# Computed values for crystals of space group I-4m2: density, band gap and mean nearest-neighbour distance

With r2SCAN in VASP, the density, band gap and mean nearest-neighbour distance were calculated for 9 crystals of space group I-4m2. The results are listed in the table. Unlike the other columns, the mean atomic mass is taken from the formula. No calculation is needed for it.

```
crystal	mean atomic mass (u)	density (g/cm³)	band gap (eV)	mean nearest-neighbour distance (Å)
Sc2InN3	41	4.58	2.268	2.1175
Be2Cd3Se4S	70	5.07	1.498	2.4397
BeCd2Te2Se	95	5.47	1.415	2.5846
TiSi4C5	22	3.36	1.284	1.9038
Cd5TeSe4	101	5.55	0.882	2.6812
YAlIn2N4	50	6.80	0.547	2.1645
Pb5TeSe2S2	139	6.57	0.459	2.9181
MgCdCu4	65	7.64	0.000	2.6015
NiCu2Ag	73	9.65	0.000	2.6100
```

The mean nearest-neighbour distance ranges from 1.9038 Å for TiSi4C5 to 2.9181 Å for Pb5TeSe2S2. When the crystals are compared, a larger mean nearest-neighbour distance is usually matched by a higher mean atomic mass. MgCdCu4 is an exception. Its mean nearest-neighbour distance is larger than that of Be2Cd3Se4S (2.6015 Å against 2.4397 Å). Yet its mean atomic mass, 65 u, is lower than that of Be2Cd3Se4S, 70 u.